**Calculated ionisation energy, minimum direct gap and electron affinity for films with (110) faces**

Here are ionisation energy, minimum direct gap and electron affinity for 11 films with (110) faces. None of these are measured. They were calculated with HSE06@PBE in GPAW. The structures used here come from an earlier relaxation with r2SCAN.

```
crystal      crystal structure             film  ionisation energy (eV)  minimum direct gap (eV)  electron affinity (eV)
NaNO2(110)                Imm2           12.1 Å                    7.01                    4.462                    2.60
ZnO(110)           zinc blende            6.4 Å                    7.42                    2.999                    4.42
AlN(110)           zinc blende            7.8 Å                    6.36                    4.041                    2.75
ZnS(110)           zinc blende            3.8 Å                    6.95                    4.000                    2.95
CdSe(110)          zinc blende            4.4 Å                    6.29                    2.676                    3.62
Si3Ge(110)                Cmcm  6.3 Å, H-capped                    5.15                    2.075                    3.13
Pb2SeS(110)             P4/mmm            9.0 Å                    4.72                    1.254                    3.47
AlAs(110)          zinc blende           12.0 Å                    5.74                    2.283                    4.03
TlI(110)             CsCl type           14.9 Å                    5.96                    2.554                    3.60
SrF2(110)             fluorite            8.2 Å                    8.33                    7.498                    0.83
MgSe(110)          zinc blende            4.2 Å                    7.07                    4.101                    3.02
```

Compare ionisation energy and minimum direct gap. In most cases, the crystal with the higher ionisation energy also has the larger minimum direct gap. ZnO(110) and NaNO2(110) are one exception. The ionisation energy of ZnO(110) is higher (7.42 eV against 7.01 eV). But its minimum direct gap is smaller (2.999 eV against 4.462 eV). SrF2(110) has the highest ionisation energy, at 8.33 eV. Pb2SeS(110) has the lowest, at 4.72 eV.